## Table of change in volume per atom, maximum gap near the Fermi level and distance to the site's neighbours for point defects in crystals that contain indium

The table below lists the change in volume per atom, maximum gap near the Fermi level and distance to the site's neighbours of 7 point defects in crystals that contain indium, all of which I calculated with LDA in VASP.

| crystal | crystal structure | defect | change in volume (%) | max. gap near the Fermi level (eV) | mean distance to neighbours (Å) |
|---|---|---|---|---|---|
| GaIn2AsP2 | P3m1 | Cd-doped, cell of 24 atoms | 1.5 | 0.33 | 2.56 |
| GaIn2P3 | P3m1 | Sn-doped, cell of 24 atoms | 0.7 | 0.56 | 2.52 |
| Sc2InN3 | P3m1 | 16.7% O | 0.1 | 1.29 | 2.10 |
| Al3InN4 | Pm-3m | 3.12% C | 0.1 | 2.11 | 2.09 |
| Al2InN3 | Cmc2_1 | Mg-doped, cell of 24 atoms | 1.8 | 2.09 | 2.04 |
| In2O3 | R-3c | Ge-doped, cell of 40 atoms | −0.9 | 1.10 | 1.96 |
| AlInO3 | R3c | Si-doped, cell of 40 atoms | −0.4 | 2.36 | 1.82 |

The largest distance to the site's neighbours in the table belongs to Cd-doped GaIn2AsP2 (2.56 Å), the smallest to Si-doped AlInO3 (1.82 Å). Where one crystal has a larger distance to the site's neighbours than another, its maximum gap near the Fermi level is usually smaller.

Compare Al3InN4 with 3.12% C and Ge-doped In2O3. Although the distance to the site's neighbours of Al3InN4 with 3.12% C (2.09 Å) is larger than that of Ge-doped In2O3 (1.96 Å), the maximum gap near the Fermi level of Al3InN4 with 3.12% C (2.11 eV) is larger than that of Ge-doped In2O3 (1.10 eV). Taking only the 3 crystals that contain aluminium, I get a mean distance to the site's neighbours of 1.98 Å. For the rest the mean is 2.29 Å.